The net spin moment per atom and density of states near the Fermi level of films with (0001) faces as calculated

Below are 14 films with (0001) faces with their net spin moment per atom and density of states near the Fermi level. All values are calculated, with PBE in FLEUR. Before the calculations, the crystal structures had been relaxed with PBEsol.

| crystal | crystal structure | film | net moment per atom (μB) | DOS within 0.2 eV of the Fermi level (states/eV per atom) |
|---|---|---|---|---|
| GaFe3(0001) | P6_3/mmc | 8.2 Å | 1.7 | 0.8 |
| Co(0001) | P6_3/mmc | 9.9 Å | 1.7 | 1.0 |
| Mn3Sn(0001) | P6_3/mmc | 8.5 Å | 1.6 | 1.1 |
| FeRh(0001) | – | 9 Å, Fe at the surface | 1.4 | 1.6 |
| Co3Ni2(0001) | – | 10 Å, Ni at the surface | 1.3 | 1.2 |
| FeCoIr(0001) | – | 12 Å, Ir at the surface | 1.2 | 1.3 |
| Co3Pd2(0001) | – | 10 Å, Pd at the surface | 1.1 | 1.1 |
| CrSn2(0001) | – | 7 Å, Cr at the surface | 1.1 | 0.7 |
| Co3Ru(0001) | P6_3/mmc | 8.0 Å | 1.0 | 1.8 |
| Co3Cu2(0001) | – | 10 Å, Cu at the surface | 1.0 | 0.8 |
| CoRu(0001) | – | 9 Å, Co at the surface | 0.8 | 1.3 |
| Co2Cu5(0001) | – | 14 Å, Co at the surface | 0.5 | 0.7 |
| Ti3Mn3Sn2(0001) | – | 8 Å, Ti at the surface | 0.4 | 0.9 |
| Fe3Ru2(0001) | – | 10 Å, Ru at the surface | 0.0 | 1.2 |

Sorting the crystals by density of states near the Fermi level does not bring their net spin moment per atom into any recognisable order. I split the table into the 3 crystals that contain ruthenium and the others. The mean net spin moment per atom is 0.6 μB for the first group and 1.2 μB for the second.